**Densities of states near the Fermi level of crystals that contain gold**

We used VASP 6.6.1 with r2SCAN to calculate the densities of states near the Fermi level of 14 crystals that contain gold, and the table summarizes what came out. Each structure was first relaxed with PBE, and these calculations started from the result. The column of mean atomic masses is derived from the formulas, not from the calculations.

| crystal | mean atomic mass (u) | DOS within 0.2 eV of the Fermi level (states/eV per atom) |
|---|---|---|
| AuB3O6 (C2) | 32.5 | 0.15 |
| MnAl4Au (I422) | 60.0 | 0.34 |
| Cs2AuPtO6 (Fm-3m) | 75.4 | 1.23 |
| AlNiAu (I-4m2) | 94.2 | 0.55 |
| In2Ni3Au (P-3m1) | 100.4 | 0.53 |
| Cu3AuSn4 (P-3m1) | 107.8 | 0.33 |
| CdNi2Au2Ge (P-6m2) | 116.1 | 0.57 |
| La2ZnAu (P4/mmm) | 135.0 | 0.78 |
| InAuSb2 (R3m) | 138.8 | 0.62 |
| CuAu2Sn (P3m1) | 144.0 | 0.37 |
| InAgAu2Sn (P3m1) | 147.1 | 0.31 |
| InAu (P4/mmm) | 155.9 | 0.28 |
| Cd2AgAuBi2 (R3m) | 157.9 | 0.33 |
| LuInAu2 (Heusler) | 170.9 | 0.40 |

At one end of the range sits Cs2AuPtO6, whose density of states near the Fermi level is 1.23 states/eV per atom, and at the other end sits AuB3O6, with 0.15 states/eV per atom. Sorting the crystals by density of states near the Fermi level gives no clear ordering of the mean atomic mass.